Densities of states near the Fermi level of crystals of four elements from calculation

In a series of FLEUR calculations with PW91, the densities of states near the Fermi level were determined for 19 crystals of four elements, and the table summarizes the outcome. The geometries entering the calculations had been obtained earlier by relaxation with PBEsol. Unlike the other columns, the mean atomic mass was not calculated but derived from the formula of each crystal.

| crystal | structure | mean atomic mass (u) | DOS within 0.2 eV of the Fermi level (states/eV per atom) |
|---|---|---|---|
| TiNbAl2Co4 | Pmm2 | 54 | 0.922 |
| Ni4CuAgBi2 | Pm | 103 | 0.733 |
| Ti3NbSi2Ge2 | Pmmm | 55 | 0.604 |
| CoNi2Cu3Sn2 | Pm | 76 | 0.597 |
| TiNiSi2Ge2 | C2 | 51 | 0.528 |
| HfVWC3 | P3m1 | 75 | 0.461 |
| ZrTi2NbSi4 | Pm | 49 | 0.454 |
| Zr2CuAuSi4 | P-4m2 | 69 | 0.423 |
| Zr2Hf2CN2 | R3m | 83 | 0.410 |
| ZrTiRuN3 | P3m1 | 47 | 0.390 |
| CoNiRuSi6 | P3m1 | 43 | 0.363 |
| InAgAu2Sn | P-6m2 | 147 | 0.346 |
| TiTaNb2C4 | I-4m2 | 58 | 0.330 |
| ZrTi3Si3Ge | Pm | 49 | 0.300 |
| Nb2Ge2BiSb | P4mm | 110 | 0.282 |
| InSbAsP | Pmm2 | 86 | 0.278 |
| Ni2PdPtSi4 | Pm | 66 | 0.257 |
| Nb2WCN2 | P3m1 | 68 | 0.193 |
| Ba2CuHgO4 | P4/mmm | 75 | 0.089 |

Across this table, the mean atomic mass and the density of states near the Fermi level show no clear relation to each other. A close match in mean atomic mass between CoNi2Cu3Sn2 and Ba2CuHgO4, 76 u compared with 75 u, does not carry over to the density of states near the Fermi level, which is 0.597 states/eV per atom for the former and 0.089 states/eV per atom for the latter. The calculations leave open whether each crystal can be made in practice, and some of them exist only on paper.